## Computed maximum atomic spin moment and maximum zone-centre phonon frequency without LO shift for crystals that contain ruthenium

For 8 crystals that contain ruthenium we calculated the maximum atomic spin moment and maximum zone-centre phonon frequency without LO shift with r2SCAN, using the unnamed plane-wave code. The results are collected in the table below.

| crystal | structure | max. spin moment of an atom (μB) | max. phonon at Γ, no LO shift (cm⁻¹) |
|---|---|---|---|
| Ru2Ge3 | I4/mmm | 0.6 | 250.13 |
| Ba2TaRuO6 | Fm-3m | 0.7 | 787.05 |
| Ba2SrRuO6 | R-3 | 1.2 | 738.02 |
| Ba2ScRuO6 | Fm-3m | 1.7 | 758.03 |
| Ca2ScRuO6 | Fm-3m | 1.8 | 877.49 |
| Ba2LaRuO6 | P-1 | 1.8 | 739.34 |
| MnAlRu2 | Heusler | 2.9 | 341.43 |
| MnRu2Ge | Heusler | 3.3 | 263.38 |

No clear relationship between the maximum atomic spin moment and the maximum zone-centre phonon frequency without LO shift is apparent in this table. At 877.49 cm⁻¹, the maximum zone-centre phonon frequency without LO shift of Ca2ScRuO6 is the highest in the set. The lowest value, 250.13 cm⁻¹, belongs to Ru2Ge3. Crystals that contain oxygen, of which there are 5, show a mean maximum zone-centre phonon frequency without LO shift of 779.99 cm⁻¹, against 284.98 cm⁻¹ for the rest of the table. Calculations of this kind do not show whether all of these crystals can be made, and some of them exist only on paper.